Calculated outward shift of the neighbours and maximum shift of a host atom of point defects in crystals that contain aluminium

This table holds 7 point defects in crystals that contain aluminium. The outward shift of the neighbours and maximum shift of a host atom shown for each were calculated with PBE+D4 in CP2K 2026.2.

```
crystal     crystal structure                                                       defect  mean outward shift of neighbours (Å)  max. shift of a host atom (Å)
Al3Ga3Sb5P               P3m1                   Ga vacancy (site 2 of 3), cell of 35 atoms                                 -0.40                           0.41
AlGaInAs3                P3m1  In-on-As antisite (next to 1 Al and 3 In), cell of 24 atoms                                  0.12                           0.35
AlGaInSb3                P3m1                                 Al vacancy, cell of 23 atoms                                 -0.48                           1.88
Al4Bi2O9                 Pbam                    O vacancy (site 3 of 4), cell of 29 atoms                                 -0.05                           0.44
AlGaIn2Sb4               P3m1                          Sb-on-Ga antisite, cell of 32 atoms                                  0.23                           0.27
AlIn3SbN3                Pmm2                          Al-on-Sb antisite, cell of 32 atoms                                 -0.09                           0.47
AlGa2Sb3                 P3m1                   Ga vacancy (site 1 of 2), cell of 23 atoms                                 -0.34                           0.37
```

Crystals with a larger maximum shift of a host atom mostly have a smaller outward shift of the neighbours. Compare the O vacancy in Al4Bi2O9 with the Ga vacancy in AlGa2Sb3: with maximum shift of a host atom values of 0.44 Å and 0.37 Å, the maximum shift of a host atom of the O vacancy in Al4Bi2O9 is larger. Its outward shift of the neighbours, however, is larger, at -0.05 Å against -0.34 Å.

Another pair that breaks the pattern is the Al-on-Sb antisite in AlIn3SbN3 and the Ga vacancy in Al3Ga3Sb5P. Of the two, the Al-on-Sb antisite in AlIn3SbN3 has the larger maximum shift of a host atom (0.47 Å against 0.41 Å), but its outward shift of the neighbours of -0.09 Å is larger than the -0.40 Å found for the Ga vacancy in Al3Ga3Sb5P. Of all entries, the Al vacancy in AlGaInSb3 has the largest maximum shift of a host atom, at 1.88 Å, and the Sb-on-Ga antisite in AlGaIn2Sb4 the smallest, at 0.27 Å.